Calculated Fermi velocity, elastic constant C11 and longitudinal speed of sound are given for 7 crystals that contain carbon. The calculations used PBE and were run in VASP.

| crystal | mean Fermi velocity (×10⁵ m/s) | C11 (GPa) | longitudinal speed of sound (km/s) |
|---|---|---|---|
| TiSiC2 (R3m) | 1.739 | 336.8 | 8.80 |
| TaVC (P3m1) | 2.576 | 444.5 | 6.07 |
| TaSiC2 (P3m1) | 3.263 | 364.0 | 6.54 |
| HfVCN (P4/mmm) | 4.183 | 436.8 | 7.02 |
| TiAlC2 (R-3m) | 4.614 | 365.0 | 9.12 |
| TiC (rock salt) | 5.675 | 512.6 | 10.02 |
| HfWC2 (P4/mmm) | 7.610 | 536.5 | 6.34 |

The Fermi velocity ranges from 1.739 ×10⁵ m/s for TiSiC2 to 7.610 ×10⁵ m/s for HfWC2. In general, the Fermi velocity is higher where the elastic constant C11 is higher. The relation is a tendency, not a rule. The tendency does not hold for TaVC compared with TiAlC2. With a higher elastic constant C11 (444.5 GPa, against 365.0 GPa for TiAlC2), TaVC has a lower Fermi velocity, 2.576 ×10⁵ m/s against 4.614 ×10⁵ m/s.